This table gives calculated maximum gap near the Fermi level and maximum atomic spin moment for 12 point defects in crystals that contain cadmium. The method is PBEsol, and the program is the unnamed code.

```
crystal      crystal structure                                                                               defect  max. gap near the Fermi level (eV)  max. spin moment of an atom (μB)
CsGdCdTe3                 Cmcm                                                           Sb-doped, cell of 36 atoms                                 0.4                              6.91
CdF2                    I4/mmm                                     4.17% O, −1.2% biaxial strain in the (001) plane                                 1.8                              0.70
CdTe                  wurtzite                                                           Mn-doped, cell of 36 atoms                                 0.6                              4.27
ScInCdO4                   R3m                                              far pair of N dopants, cell of 28 atoms                                 0.4                              0.56
MnCd3Te4                  Pmm2                                                           Bi-doped, cell of 32 atoms                                 0.4                              4.10
CdSbS2Br                  C2/m                                                                               25% Se                                 1.3                              0.42
ZnAl3GaCdO8                R3m                                                     F interstitial, cell of 29 atoms                                 1.8                              0.48
CdS                zinc blende                                                           Pd-doped, cell of 32 atoms                                 0.3                              0.79
Na3Li3CdBr8               C2/m                                           Li vacancy (site 2 of 2), cell of 29 atoms                                 3.3                              0.09
Mg2ZnCdO4                   Pm  Mg vacancy (site 2 of 2), +0.8% biaxial strain in the (001) plane, cell of 31 atoms                                 1.5                              0.30
HfCdO3                     R3c                                                         Hf vacancy, cell of 69 atoms                                 2.4                              0.38
CdPtF6                     R-3                                                     F interstitial, cell of 33 atoms                                 2.1                              0.15
```

The largest maximum gap near the Fermi level belongs to the Li vacancy in Na3Li3CdBr8 (3.3 eV), the smallest maximum gap near the Fermi level to Pd-doped CdS (0.3 eV). The maximum gap near the Fermi level and the maximum atomic spin moment tend to move in opposite directions: a larger maximum gap near the Fermi level usually comes with a smaller maximum atomic spin moment. The tendency does not hold for CdF2 with 4.17% O and CdSbS2Br with 25% Se. The maximum gap near the Fermi level of CdF2 with 4.17% O is larger (1.8 eV against 1.3 eV), but its maximum atomic spin moment is larger (0.70 μB against 0.42 μB). The 3 crystals that contain tellurium have a mean maximum gap near the Fermi level of 0.5 eV, the others one of 1.7 eV.